The mean nearest-neighbour distance and density shown here for 10 crystals of two elements are calculated values. The unnamed code was used, with RPBE as the method. Unlike the other columns, the mean atomic mass follows directly from the formula.

```
crystal    structure  mean nearest-neighbour distance (Å)  mean atomic mass (u)  density (g/cm³)
BAs      zinc blende                                 2.10                    43            5.019
AlAs        wurtzite                                 2.50                    51            3.521
CoMo       CsCl type                                 2.62                    77            9.306
CoTe       NiAs type                                 2.64                    93            8.600
NiRu11          Pmm2                                 2.65                    98           11.750
IrRu11          Pmm2                                 2.67                   109           12.873
InAs     zinc blende                                 2.71                    95            5.149
MnTe       NiAs type                                 2.92                    91            6.122
LaAs     zinc blende                                 2.98                   107            4.375
LaAs       NiAs type                                 3.16                   107            5.637
```

When the crystals are compared by mean nearest-neighbour distance, those with the larger values are mostly found to have a higher mean atomic mass too. An exception is found for MnTe and NiRu11: the mean nearest-neighbour distance of MnTe is larger (2.92 Å against 2.65 Å), yet its mean atomic mass is lower (91 u against 98 u). The mean nearest-neighbour distance of LaAs (NiAs type), 3.16 Å, is the largest value in the table. At the other end, 2.10 Å is obtained for BAs.